**Point defects in crystals that contain hafnium: maximum atomic spin moment and gap between filled and empty levels**

Using HSE06@PBE in GPAW 26.7.0, I worked out the maximum atomic spin moment and gap between filled and empty levels for 10 point defects in crystals that contain hafnium, and these calculated values make up the table below. The geometries come from an earlier relaxation with r2SCAN.

```
crystal       crystal structure                                      defect  max. spin moment of an atom (μB)  gap between filled and empty levels (eV)
BaSrHf2O6                  Cmmm            O interstitial, cell of 31 atoms                               0.7                                       2.7
Mg2Hf3O8                 P6_3mc  Mg vacancy (4-fold site), cell of 25 atoms                               0.4                                       2.2
HfGe3O8                    Cmmm                                     12.5% N                               0.3                                       3.4
ZrHfO4                   I4_1/a                                     12.5% N                               0.3                                       2.1
HfS2                      I-42d                                      25% Al                               0.2                                       1.5
HfGeO4                   I4_1/a                   P-doped, cell of 24 atoms                               0.2                                       1.7
HfO2                     P2_1/c                                     6.25% N                               0.2                                       1.9
HfSi2Ge2SnN8                 P1  Ge vacancy (site 1 of 2), cell of 27 atoms                               0.2                                       1.0
HfSF2                    P4/mmm                 F vacancy, cell of 31 atoms                               0.2                                       1.4
Hf2N2O                     C2/m                                     8.33% C                               0.1                                       1.3
```

HfGe3O8 with 12.5% N comes out with the largest gap between filled and empty levels in the table, 3.4 eV, whilst the Ge vacancy in HfSi2Ge2SnN8 has the smallest gap between filled and empty levels, 1.0 eV. The data suggest that the gap between filled and empty levels tends to increase with the maximum atomic spin moment, even if not every crystal follows this. One exception concerns the Mg vacancy in Mg2Hf3O8 and HfGe3O8 with 12.5% N. The maximum atomic spin moment is larger for the Mg vacancy in Mg2Hf3O8 (0.4 μB) than for HfGe3O8 with 12.5% N (0.3 μB), while the gap between filled and empty levels of the Mg vacancy in Mg2Hf3O8, at 2.2 eV, is smaller than that of HfGe3O8 with 12.5% N, at 3.4 eV.